### The calculated density and volume per atom of a set of crystals that contain lanthanum

Using r2SCAN in the unnamed plane-wave code, we calculated the density and volume per atom of 10 crystals that contain lanthanum, and the results are collected in the table below. The figure for mean atomic mass is no product of the calculations: the formula fixes it.

| crystal | density (g/cm³) | volume per atom (Å³) | mean atomic mass (u) |
|---|---|---|---|
| La2TiCuS6 (Fm-3m) | 4.710 | 20.5 | 58.16 |
| LaB3C3 (R3m) | 4.899 | 10.0 | 29.62 |
| LaOF (R-3m) | 6.036 | 15.9 | 57.97 |
| BaLaTi2O6 (Fm-3m) | 6.242 | 12.4 | 46.80 |
| NaLaSn2O6 (Fm-3m) | 6.296 | 13.1 | 49.53 |
| La2BiSb (P4/mmm) | 6.994 | 36.1 | 152.14 |
| LaCo2B2 (I4/mmm) | 7.008 | 13.2 | 55.68 |
| LaInAg2Se2O2 (P4mm) | 7.191 | 19.0 | 82.43 |
| LaAg (CsCl type) | 7.373 | 27.8 | 123.39 |
| LaHfNO2 (I2_12_12_1) | 8.675 | 13.9 | 72.68 |

On the whole, crystals with a higher mean atomic mass also have a larger volume per atom, though the rule is not strict. The comparison of LaInAg2Se2O2 with La2TiCuS6 goes against the trend. With 82.43 u to 58.16 u, LaInAg2Se2O2 has the higher mean atomic mass, but with 19.0 Å³ to 20.5 Å³, its volume per atom is the smaller of the two. La2BiSb has the largest volume per atom in the table, 36.1 Å³, and LaB3C3 the smallest volume per atom, 10.0 Å³.